## Calculated lattice parameter c and maximum zone-centre phonon frequency without LO shift of crystals of space group P2

The table below lists the lattice parameter c and maximum zone-centre phonon frequency without LO shift of 8 crystals of space group P2. All values were calculated with PBE+D3(BJ) in the unnamed code.

| crystal | c (Å) | max. phonon at Γ, no LO shift (cm⁻¹) |
|---|---|---|
| ZrHfF8 | 5.6298 | 543.9 |
| ScVCl8 | 6.0856 | 440.9 |
| HfTiCl8 | 6.2304 | 440.3 |
| ScNbCl8 | 6.2311 | 411.2 |
| ScTaCl8 | 6.2465 | 405.9 |
| ZrHfCl8 | 6.3430 | 391.4 |
| ZrHfBr8 | 6.6846 | 277.5 |
| ZrHfI8 | 7.1637 | 218.8 |

The ranking by maximum zone-centre phonon frequency without LO shift is the ranking by lattice parameter c turned upside down. No crystal here exceeds ZrHfF8 in maximum zone-centre phonon frequency without LO shift, which reaches 543.9 cm⁻¹, and none falls below ZrHfI8, which comes to 218.8 cm⁻¹.